Below are density, mean nearest-neighbour distance, formation energy and band gap of 9 crystals of space group P-4m2. All values were calculated with TM in VASP.

| crystal | density (g/cm³) | mean nearest-neighbour distance (Å) | formation energy (eV/atom) | band gap (eV) |
|---|---|---|---|---|
| B2SbP | 5.049 | 2.0572 | 0.11 | 0.486 |
| HgPbSe2 | 6.935 | 2.7768 | -0.16 | 0.689 |
| B2AsP | 4.254 | 1.9893 | -0.20 | 1.005 |
| Ga3AuAs2Se2 | 6.327 | 2.4600 | -0.24 | 0.000 |
| B2PN | 3.214 | 1.7288 | -0.30 | 0.380 |
| HgCdSe2 | 6.764 | 2.6548 | -0.32 | 0.000 |
| Ga3CuAs2Se2 | 5.475 | 2.4155 | -0.34 | 0.227 |
| Zn3CdSe4 | 5.432 | 2.4711 | -0.58 | 1.247 |
| MgHgSe2 | 5.773 | 2.6012 | -0.67 | 0.649 |

Of all entries, HgPbSe2 has the highest density, 6.935 g/cm³, and B2PN the lowest density, 3.214 g/cm³. On the whole, density follows mean nearest-neighbour distance: the larger the mean nearest-neighbour distance, the higher the density, with exceptions. Compare Zn3CdSe4 and Ga3AuAs2Se2. Zn3CdSe4 has a larger mean nearest-neighbour distance (2.4711 Å vs 2.4600 Å), but its density is lower: 5.432 g/cm³ vs 6.327 g/cm³. Crystals that contain selenium (6 of them) average 6.118 g/cm³ in density. The others average 4.172 g/cm³.